**Calculated maximum atomic spin moment and maximum gap near the Fermi level of point defects in crystals that contain thallium**

The following table contains 11 point defects in crystals that contain thallium. For each, the maximum atomic spin moment and maximum gap near the Fermi level were computed with PBEsol in Quantum ESPRESSO.

```
crystal    crystal structure                                                              defect  max. spin moment of an atom (μB)  max. gap near the Fermi level (eV)
TlPF6                   R-3m  Pb-doped, −1% biaxial strain in the (0001) plane, cell of 32 atoms                             0.200                                4.66
Tl2SiF6                Fm-3m                                          Pb-doped, cell of 36 atoms                             0.195                                3.93
AlTlF4                P4/mmm                                                             12.5% O                             0.616                                2.73
TlGeF3                     –                                   Pb-doped, sheet, cell of 20 atoms                             0.099                                2.51
ScTlMo2O8              P-3m1                                                             4.17% P                             0.301                                1.76
VTl3S4                 I-43m                                           I-doped, cell of 32 atoms                             0.660                                1.64
TlCl                    Cmcm                                          Te-doped, cell of 24 atoms                             0.319                                1.55
TlAgGeF6               F-43m                                           V-doped, cell of 36 atoms                             0.782                                1.47
VTl3Se4                I-43m                                                             6.25% P                             0.152                                1.15
ZnGaTlO4                 R3m                                        Tl vacancy, cell of 27 atoms                             0.418                                0.68
NaTlO2                  R-3m                                          Cd-doped, cell of 28 atoms                             0.119                                0.66
```

No crystal in the table exceeds the maximum atomic spin moment of V-doped TlAgGeF6, which is 0.782 μB, and none falls below that of Pb-doped TlGeF3, which is 0.099 μB. No clear relation between the maximum gap near the Fermi level and the maximum atomic spin moment can be seen in this table.